# Calculated surface energy and mean nearest-neighbour distance of films that contain carbon

The following table reports calculated surface energy and mean nearest-neighbour distance for 9 films that contain carbon, obtained with PET-MAD-S 1.6 in UPET 0.3.1.

| crystal | crystal structure | film | surface energy (J/m²) | mean nearest-neighbour distance (Å) |
|---|---|---|---|---|
| Al2CS(11-20) | R3m | 6.9 Å | 1.297 | 1.9857 |
| TaGaC2(11-20) | R3m | 8.6 Å | 2.066 | 1.9885 |
| Ti3CN2(001) | Immm | 18.2 Å | 3.008 | 2.0912 |
| ZrC(110) | rock salt | 9.9 Å | 3.461 | 2.2525 |
| W2SiC(11-20) | P-6m2 | 7.4 Å | 3.104 | 2.2252 |
| TiWCN(11-20) | P3m1 | 5.7 Å | 3.404 | 2.0465 |
| Si3C(11-20) | R3m | 8.2 Å | 1.001 | 1.9838 |
| TiNb2CN2(010) | Imm2 | 4.3 Å | 1.476 | 2.1173 |
| NbVC2(10-10) | R-3m | 3.5 Å | 2.834 | 2.0077 |

The surface energy and the mean nearest-neighbour distance are positively correlated: where the surface energy is higher, the mean nearest-neighbour distance is usually larger too. For TiWCN(11-20) and TiNb2CN2(010) the trend is reversed: TiWCN(11-20) has the higher surface energy of the two (3.404 J/m² against 1.476 J/m²), while its mean nearest-neighbour distance is smaller (2.0465 Å against 2.1173 Å). Of all entries, the surface energy is highest for ZrC(110), at 3.461 J/m², and lowest for Si3C(11-20), at 1.001 J/m².